### Calculated work function and density of states near the Fermi level of films with (100) faces

We report the work function and density of states near the Fermi level of 13 films with (100) faces, calculated at the PBEsol level with VASP.

\begin{tabular}{lrrrr}
\hline
crystal & crystal structure & film & work function (eV) & DOS within 0.2 eV of the Fermi level (states/eV per atom) \\
\hline
SnPb(100) & Pmma & 4.7 Å & 4.13 & 0.9 \\
Al2Sn(100) & – & 9 Å, Al at the surface & 4.15 & 0.5 \\
W2Mo3(100) & C2/m & 10.5 Å & 4.19 & 0.8 \\
Sn(100) & I4\_1/amd & 8.7 Å & 4.22 & 0.6 \\
MnGaFeBi(100) & Pmn2\_1 & 4.1 Å & 4.31 & 1.0 \\
YNi2Si2(100) & I4/mmm & 3.9 Å & 4.32 & 0.7 \\
AlGa(100) & Cmmm & 10.1 Å & 4.33 & 0.4 \\
Na3Zn5In2Sb5(100) & – & 11 Å, In at the surface & 4.35 & 0.2 \\
VReSi4(100) & C2/m & 19.1 Å & 4.50 & 0.4 \\
InNiPdSb(100) & – & 7 Å, In at the surface & 4.51 & 0.4 \\
Nb2Te3(100) & C2/m & 18.6 Å & 4.58 & 0.6 \\
AlCuAg(100) & C2/m & 19.7 Å & 4.63 & 0.3 \\
Zr3Co2PtB3C3(100) & – & 10 Å, Pt at the surface & 4.63 & 0.4 \\
\hline
\end{tabular}

MnGaFeBi(100) shows the highest density of states near the Fermi level of the set (1.0 states/eV per atom). At the other end lies Na3Zn5In2Sb5(100), with 0.2 states/eV per atom. The work function and the density of states near the Fermi level broadly move in opposite directions: where the former is larger, the latter is usually lower. Nb2Te3(100) and AlGa(100) run counter to this tendency. The work function of Nb2Te3(100) (4.58 eV) exceeds that of AlGa(100) (4.33 eV), whereas the density of states near the Fermi level of Nb2Te3(100) (0.6 states/eV per atom) is higher than that of AlGa(100) (0.4 states/eV per atom).